### The surface energy and band gap of films that contain hafnium

Each row of the table is one of 6 films that contain hafnium, with its surface energy and band gap as obtained from HSE06 calculations in the unnamed plane-wave code.

```
crystal,crystal structure,film,surface energy (J/m²),band gap (eV)
HfO2(101),P4_2/nmc,14.6 Å,1.2,5.9
ScHfTaO6(100),P4_2nm,4.8 Å,1.2,5.6
HfGeO4(101),I4_1/a,4.4 Å,1.1,5.2
Hf2CN4(10-11),P-3m1,11.3 Å,1.0,3.8
HfCu2Se3(110),C2/m,11.2 Å,0.5,1.7
Ba2HfSe4(100),I4/mmm,12.8 Å,0.4,1.4
```

Of the crystals in the table, HfO2(101) has the largest band gap, at 5.9 eV, and Ba2HfSe4(100) has the smallest, at 1.4 eV. As a general tendency, the surface energy and the band gap rise together: crystals whose surface energy is higher usually have a larger band gap.